# Band gap, mean nearest-neighbour distance and formation energy of crystals of three elements

Below are band gap, mean nearest-neighbour distance and formation energy of 9 crystals of three elements. The values come from r2SCAN calculations run in VASP. The mass column is derived from the formula alone.

| crystal | structure | band gap (eV) | mean nearest-neighbour distance (Å) | formation energy (eV/atom) | mean atomic mass (u) |
|---|---|---|---|---|---|
| Sn5Se4S | Immm | 0.0 | 2.97 | -0.402 | 94.1 |
| Nb2AlCu | Pmmm | 0.0 | 2.74 | -0.157 | 69.1 |
| Cu3AuSn4 | Pmma | 0.0 | 2.65 | -0.006 | 107.8 |
| Y2MgC2 | P-6m2 | 0.0 | 2.33 | 0.049 | 45.2 |
| AgSnPb | Fmmm | 0.0 | 3.01 | 0.080 | 144.6 |
| HfSi4C5 | R3m | 1.4 | 1.91 | -0.242 | 35.1 |
| AlGaH6 | Imma | 1.7 | 1.72 | 0.090 | 12.8 |
| Ca2SiO4 | P-3m1 | 5.0 | 1.80 | -3.227 | 24.6 |
| LiSi2N3 | Cmc2_1 | 5.7 | 1.77 | -1.373 | 17.5 |

Mean nearest-neighbour distance is largest for AgSnPb, at 3.01 Å, and smallest for AlGaH6, at 1.72 Å. As a rule, the mean atomic mass is higher in crystals whose mean nearest-neighbour distance is larger. Sn5Se4S and Cu3AuSn4 go against this tendency. Sn5Se4S has the larger mean nearest-neighbour distance (2.97 Å against 2.65 Å), yet its mean atomic mass is lower: 94.1 u against 107.8 u.